The values in this table are calculated change in volume per atom and distance to the site's neighbours for 13 point defects in crystals that contain zinc, obtained with SevenNet-0 as implemented in SevenNet 0.13.0.

| crystal | crystal structure | defect | change in volume (%) | mean distance to neighbours (Å) |
|---|---|---|---|---|
| Zn3Al2Se6 | R3 | Sc-doped, cell of 44 atoms | 0.93 | 2.669 |
| ZnO | wurtzite | As-doped, cell of 36 atoms | 3.79 | 2.332 |
| ZnS | P6_3mc | Ge-doped, cell of 36 atoms | 1.54 | 2.578 |
| ZnPt5P | P4/mmm | C-doped, cell of 28 atoms | −0.61 | 2.473 |
| Cu2ZnSnS4 | I-4 | Be-doped, cell of 32 atoms | −2.21 | 2.154 |
| ZnTe | zinc blende | Cl-doped, cell of 32 atoms | −0.24 | 2.820 |
| Zn3CdHg4Te8 | R3m | Ga-doped, cell of 48 atoms | −0.62 | 2.706 |
| ZnHgS2 | P3m1 | Ga-doped, cell of 36 atoms | −1.31 | 2.327 |
| MgZn2CdO4 | Pm | 25% In | 5.21 | 2.124 |
| Zn3Cd3Se2S4 | P3m1 | Al-doped, cell of 36 atoms | 0.50 | 2.324 |
| ZnCd3Se2S2 | P3m1 | I-doped, cell of 32 atoms | 1.89 | 2.946 |
| HgZnTe2 | P3m1 | 5.56% P | −1.96 | 2.433 |
| ZnBeO2 | P3m1 | 11.1% In | 2.36 | 2.121 |

The change in volume per atom and the distance to the site's neighbours show no clear relation in this table. Splitting the table gives a mean change in volume per atom of 3.79 % for the 3 crystals that contain oxygen and −0.21 % for all others.